All values in the table were calculated with TPSS in VASP and give the density and lattice parameter a of 9 crystals of space group R3m that contain tellurium.

| crystal | density (g/cm³) | a (Å) |
|---|---|---|
| MgCdTeS | 4.197 | 4.34 |
| Zn2TeS | 5.014 | 4.08 |
| Cd2TeS | 5.171 | 4.43 |
| MgHgTeSe | 5.646 | 4.48 |
| CdHgTeS | 6.242 | 4.47 |
| ZnHgTeSe | 6.650 | 4.35 |
| SnPbTeSe | 7.112 | 4.45 |
| Cd2SnPb2Te5 | 7.318 | 4.49 |
| MgHgPb3Te5 | 7.696 | 4.49 |

Where the density is higher, the lattice parameter a is mostly larger as well. One exception is ZnHgTeSe, whose density (6.650 g/cm³) is higher than that of MgHgTeSe (5.646 g/cm³) while its lattice parameter a (4.35 Å) is smaller than that of MgHgTeSe (4.48 Å).

Among these crystals, MgHgPb3Te5 has the highest density, at 7.696 g/cm³, and MgCdTeS the lowest density, at 4.197 g/cm³. For the 3 crystals that contain lead, the mean density is 7.375 g/cm³, compared with 5.487 g/cm³ for the rest.